Calculations with HF in VASP 6.6.1 gave the density and lattice parameter a of 7 crystals with the rock-salt structure, which are collected in the table. Mean atomic masses follow from the formulas alone and are not part of the computed results.

```
crystal  density (g/cm³)  a (Å)  mean atomic mass (u)
NaCl                 2.0   5.77                  29.2
InTe                 6.6   6.24                 121.2
LiCl                 1.9   5.25                  21.2
BaS                  3.9   6.63                  84.7
InPd                 8.7   5.53                 110.6
KBr                  2.4   6.87                  59.5
KCl                  1.8   6.54                  37.3
```

In general, the density is higher where the mean atomic mass is higher. An exception is found in InTe and InPd: the mean atomic mass of InTe is higher (121.2 u against 110.6 u), but its density of 6.6 g/cm³ is lower than the 8.7 g/cm³ of InPd. Comparing InTe with InPd: the mean atomic mass is higher for InTe, but so is the volume per atom, 30.34 Å³ against 21.14 Å³. With density given by mass over volume per atom, the greater volume makes InTe the less dense of the two.